**Crystals that contain oxygen: band gaps**

I calculated the band gaps of 11 crystals that contain oxygen with r2SCAN in VASP, and the results are in the table below. The structures used here come from an earlier relaxation with PBE, not with the method used for these values. The mean atomic mass is given by the formula alone, so it is not a calculated result.

| crystal | structure | band gap (eV) | mean atomic mass (u) |
|---|---|---|---|
| Al2CO | P-6m2 | 2.28 | 20 |
| Ti2AlCuO6 | R3 | 1.11 | 28 |
| Ca2NbFeO6 | Pmm2 | 0.00 | 32 |
| MgZn2O3 | Ama2 | 1.88 | 34 |
| NaRuO2 | R-3m | 0.00 | 39 |
| Sr2ZrTiO6 | Amm2 | 3.23 | 41 |
| NaLaZr2O6 | Fm-3m | 3.08 | 44 |
| TaAlO4 | P-4m2 | 3.39 | 45 |
| VWMo2O8 | Pmmm | 0.00 | 46 |
| Ru3WO8 | Cmmm | 0.00 | 51 |
| SrZr2PbO6 | Amm2 | 3.90 | 57 |

The 3 crystals that contain zirconium have a mean band gap of 3.40 eV, the others one of 1.08 eV. The band gap does not follow the mean atomic mass in any obvious pattern here.